## Maximum atomic spin moments across a set of crystals of space group R3m that contain oxygen

Using Quantum ESPRESSO with WC, the maximum atomic spin moments were calculated for 6 crystals of space group R3m that contain oxygen. The table below shows what came out. These calculations did not relax the structures themselves. The structures had already been relaxed with PBEsol. The mean atomic mass is not a result of the calculations. It follows directly from the chemical formula.

```
crystal      max. spin moment of an atom (μB)  mean atomic mass (u)
LiMg2Mn3O8                               2.20                    25
LiMgMn3ZnO8                              2.19                    28
MgCo4O8                                  2.53                    30
MnAsO3                                   3.25                    36
MnNiAs2O6                                2.54                    36
ScFeSb2O6                                3.70                    44
```

As a rule, crystals with a larger maximum atomic spin moment also have a higher mean atomic mass, though the rule does not hold in every case. We can see an exception when we compare LiMg2Mn3O8 with LiMgMn3ZnO8. LiMg2Mn3O8 has the larger maximum atomic spin moment (2.20 μB against 2.19 μB), and yet its mean atomic mass of 25 u is lower than the 28 u of LiMgMn3ZnO8.

Taking the mean maximum atomic spin moment over the 3 crystals that contain magnesium gives 2.31 μB. For the remaining crystals, the mean is 3.16 μB. Of all the crystals in the table, ScFeSb2O6 has the largest maximum atomic spin moment, at 3.70 μB, and LiMgMn3ZnO8 has the smallest maximum atomic spin moment, at 2.19 μB.